Crystals of space group P2_1/c that contain nitrogen: lattice parameter a and lattice parameter b

The table lists the lattice parameter a and lattice parameter b of 7 crystals of space group P2_1/c that contain nitrogen, which we calculate with PBE in GPAW 26.7.0. The mean atomic mass is fixed by the formula and needs no calculation.

| crystal | a (Å) | mean atomic mass (u) | b (Å) |
|---|---|---|---|
| NbNO | 4.9962 | 41.0 | 5.047 |
| TaNO | 5.0096 | 70.3 | 5.067 |
| ZnSiN2 | 5.3733 | 30.4 | 6.272 |
| ZnGeN2 | 5.5552 | 41.5 | 6.457 |
| MgGeN2 | 5.5908 | 31.2 | 6.560 |
| CdGeN2 | 5.9136 | 53.3 | 6.857 |
| GeSnN2 | 7.9600 | 54.8 | 6.419 |

A larger lattice parameter b largely goes together with a larger lattice parameter a, though not for every pair of crystals. Compared with GeSnN2, MgGeN2 has a larger lattice parameter b (6.560 Å against 6.419 Å) but a smaller lattice parameter a (5.5908 Å against 7.9600 Å), contrary to the trend. Crystals that contain germanium, 4 in number, reach a mean lattice parameter b of 6.573 Å, while the others reach 5.462 Å.